Crystals of space group Pnma that contain oxygen: band gap on the k-point mesh and volume per atom

We calculated the band gap on the k-point mesh and volume per atom of 14 crystals of space group Pnma that contain oxygen with PBE+U, using VASP, and list them in the table. A gap below 0.1 eV counts as zero. Calculations like these cannot confirm that every one of these crystals is obtainable, and a number of them exist only on paper.

```
crystal   gap on the k-point mesh (eV)  volume per atom (Å³)
HoCrO3                             3.1                  11.3
NiTeO3                             2.8                  12.0
CaFe2O4                            2.1                  10.9
BaYCrO4                            2.1                  13.8
NbVO5                              1.9                  17.3
TiMnTlO4                           1.4                  14.3
LiCoCuO2                           1.0                  10.5
KNa2VO3                            0.9                  15.8
CaMnCoO4                           0.6                  10.8
CoCuAgO2                           0.0                  12.9
TlNiO3                             0.0                  11.3
TbNiO3                             0.0                  11.0
MnAsO4F                            0.0                  13.1
LuNiO3                             0.0                  10.5
```

Sorting the crystals by volume per atom leaves their band gap on the k-point mesh without any recognisable pattern. CaFe2O4 and CaMnCoO4 have nearly the same volume per atom, 10.9 Å³ and 10.8 Å³, but clearly different band gaps on the k-point mesh, 2.1 eV and 0.6 eV.